The table lists the maximum zone-centre phonon frequency without LO shift and elastic constant C13 of 9 crystals that contain sulfur, all calculated with PET-MAD-S 1.6 in UPET.

```
crystal     structure  max. phonon at Γ, no LO shift (cm⁻¹)  C13 (GPa)
Re3WTe4S4         R3m                                 397.8      43.75
Mg5Cd3S8         P3m1                                 404.0      40.82
Hg6SeS5          P3m1                                 274.7      38.87
HgPbS2         P4/mmm                                 170.9      38.55
Al2CS            R-3m                                 566.0      34.78
Mg4Te3S         P-4m2                                 329.4      33.83
Cd5HgTe3S3       P3m1                                 273.4      32.07
CdSnSeS        P4/mmm                                 130.0      29.34
CdSnTeS        P4/mmm                                 162.9      27.67
```

The elastic constant C13 and the maximum zone-centre phonon frequency without LO shift largely go together: a higher elastic constant C13 usually comes with a higher maximum zone-centre phonon frequency without LO shift. One exception is Re3WTe4S4, which has a higher elastic constant C13 than Al2CS (43.75 GPa against 34.78 GPa) but a lower maximum zone-centre phonon frequency without LO shift (397.8 cm⁻¹ against 566.0 cm⁻¹). Among these crystals, CdSnSeS has the lowest maximum zone-centre phonon frequency without LO shift, 130.0 cm⁻¹, and Al2CS the highest, 566.0 cm⁻¹.